# Overview of distance to the site's neighbours and substitution energy in point defects in crystals that contain oxygen

All 9 point defects in crystals that contain oxygen in the table were calculated in Quantum ESPRESSO with LDA, and the distance to the site's neighbours and substitution energy given are the resulting values.

| crystal | crystal structure | defect | mean distance to neighbours (Å) | substitution energy (eV) |
|---|---|---|---|---|
| SrO | rock salt | N-doped, cell of 32 atoms | 2.56 | 5.7 |
| TiNbPb2O6 | P4/mmm | Bi-doped, cell of 40 atoms | 2.20 | 7.9 |
| GeO2 | P4_2/mnm | Ga-doped, cell of 24 atoms | 1.93 | 1.4 |
| BaTiO3 | Amm2 | Cs-doped, +1% biaxial strain in the (001) plane, cell of 30 atoms | 2.88 | 5.5 |
| Li2MnO3 | C2/m | Pt-doped, cell of 36 atoms | 2.09 | 6.5 |
| MgGa2O4 | spinel | Bi-doped, cell of 28 atoms | 2.20 | 7.1 |
| NaNbO3 | R3c | Ta-doped, cell of 40 atoms | 1.98 | −0.7 |
| CuAuO | Cmme | Zn-doped, cell of 24 atoms | 1.90 | −1.1 |
| ZrO2 | P4_2/nmc | Nb-doped, cell of 24 atoms | 2.18 | 3.4 |

There is a general tendency here: where the distance to the site's neighbours is larger, the substitution energy is usually higher as well. This does not hold for Cs-doped BaTiO3 and Bi-doped TiNbPb2O6. The distance to the site's neighbours of Cs-doped BaTiO3 is larger (2.88 Å against 2.20 Å), but its substitution energy of 5.5 eV is lower than the 7.9 eV of Bi-doped TiNbPb2O6. Bi-doped TiNbPb2O6 and Nb-doped ZrO2 have almost the same distance to the site's neighbours (2.20 Å and 2.18 Å), but their substitution energy differs clearly: 7.9 eV against 3.4 eV. The distance to the site's neighbours ranges from 1.90 Å for Zn-doped CuAuO up to 2.88 Å for Cs-doped BaTiO3. All defects are taken as neutral, with energies referred to the pure elements for any atoms added or removed.